## Crystals that contain lead compared by effective electron mass and refractive index

For 10 crystals that contain lead we tabulate the effective electron mass and refractive index. These are computed results, obtained with PBE using the unnamed plane-wave code. The mean atomic mass in the table is not a calculated result. It follows directly from the chemical formula.

```
crystal            structure  electron mass (mₑ)  long-wavelength refractive index  mean atomic mass (u)
TlPbI3                  Cmcm                 0.4                              2.49                 158.5
InTlPb2I6               Amm2                 0.4                              2.54                 149.5
InPbI3                  Cmcm                 0.4                              2.59                 140.5
ZnPbTeSe                 R3m                 0.5                              2.94                 119.8
SnPbCl4               Pmn2_1                 0.9                              2.13                  78.0
SiPb2N2Cl2              C2/m                 0.6                              2.28                  77.3
SnPbO3      cubic perovskite                 0.2                              2.51                  74.8
SrPbCl4                 R-3m                 0.8                              1.92                  72.8
GePbCl4               Pmn2_1                 0.7                              1.91                  70.3
Ca3PbF8               P4/mmm                 1.4                              1.60                  40.0
```

The highest refractive index in the table belongs to ZnPbTeSe, at 2.94, and the lowest to Ca3PbF8, at 1.60. The refractive index and the effective electron mass tend to move in opposite directions: a higher refractive index mostly goes with a smaller effective electron mass. Compare ZnPbTeSe with SnPbO3. The refractive index is 2.94 for ZnPbTeSe and 2.51 for SnPbO3, so ZnPbTeSe has the higher refractive index, but its effective electron mass is larger: 0.5 mₑ against 0.2 mₑ.